### Minimum direct gap and lattice parameter c for a set of crystals of space group Cm that contain oxygen

Below are calculated values of the minimum direct gap and lattice parameter c for 8 crystals of space group Cm that contain oxygen. The method is vdW-DF2, and the program is SIESTA.

| crystal | minimum direct gap (eV) | c (Å) |
|---|---|---|
| SrZrO3 | 3.486 | 9.461 |
| CaZrO3 | 3.043 | 8.646 |
| ZrHfPb2O6 | 2.834 | 8.546 |
| ZrTiPb2O6 | 2.823 | 8.162 |
| Zr2HfGeO8 | 2.751 | 7.987 |
| MgZrO3 | 2.890 | 7.897 |
| HfTi2GeO8 | 2.377 | 7.746 |
| Mg3Zn5O8 | 1.770 | 6.679 |

In most cases, a larger lattice parameter c goes with a larger minimum direct gap. The tendency fails for ZrTiPb2O6 and MgZrO3. Of the two, ZrTiPb2O6 has the larger lattice parameter c, with 8.162 Å against 7.897 Å. But the minimum direct gap of ZrTiPb2O6 is smaller: 2.823 eV against 2.890 eV. The minimum direct gap ranges from 1.770 eV for Mg3Zn5O8 to 3.486 eV for SrZrO3. Along MgZrO3 2.890 eV, CaZrO3 3.043 eV, SrZrO3 3.486 eV, one element is replaced by the next one down its group. Each step raises the minimum direct gap.